Listed here are 10 crystals that contain titanium together with their maximum zone-centre phonon frequency without LO shift, minimum optical phonon frequency, bulk modulus and formation energy. The values come from PBEsol calculations run in the unnamed code.

| crystal | structure | max. phonon at Γ, no LO shift (cm⁻¹) | min. optical phonon at Γ (cm⁻¹) | bulk modulus (GPa) | formation energy (eV/atom) |
|---|---|---|---|---|---|
| SrTi2SnO6 | P4/mmm | 729.67 | -158.36 | 188.6 | -2.7681 |
| Mg2TiGeO6 | C2/m | 708.53 | -102.26 | 174.0 | -2.5150 |
| La2TiInO6 | R-3 | 644.50 | 55.41 | 158.6 | -2.8809 |
| ZrTi3N2 | Amm2 | 619.75 | 73.10 | 208.1 | -1.4104 |
| TiMoN2 | C2/m | 641.72 | 87.84 | 335.1 | -1.1704 |
| TiPdSi | P4/nmm | 445.52 | 123.02 | 153.3 | -0.4241 |
| TiAlWMo | F-43m | 336.90 | 131.00 | 205.3 | -0.1233 |
| TiCu3 | Fm-3m | 274.36 | 157.91 | 160.9 | -0.0807 |
| Ti4Al3 | P6/mmm | 499.73 | 162.36 | 122.5 | -0.3647 |
| TiTaC | R3m | 690.84 | 204.48 | 198.4 | -0.6374 |

- The highest minimum optical phonon frequency in the table belongs to TiTaC, at 204.48 cm⁻¹, and the lowest to SrTi2SnO6, at -158.36 cm⁻¹.
- In most cases, a crystal whose formation energy is higher also has a higher minimum optical phonon frequency.
- For TiAlWMo and TiTaC, the relation is reversed. The formation energy of TiAlWMo is higher (-0.1233 eV/atom against -0.6374 eV/atom), but its minimum optical phonon frequency is lower (131.00 cm⁻¹ against 204.48 cm⁻¹).
- Of the crystals listed, 3 contain oxygen. Their mean minimum optical phonon frequency is -68.40 cm⁻¹, compared with 134.24 cm⁻¹ for the others.

The phonon frequencies below follow the usual convention, in which an imaginary frequency is written as a negative number. Any such value means the structure is not stable in this form.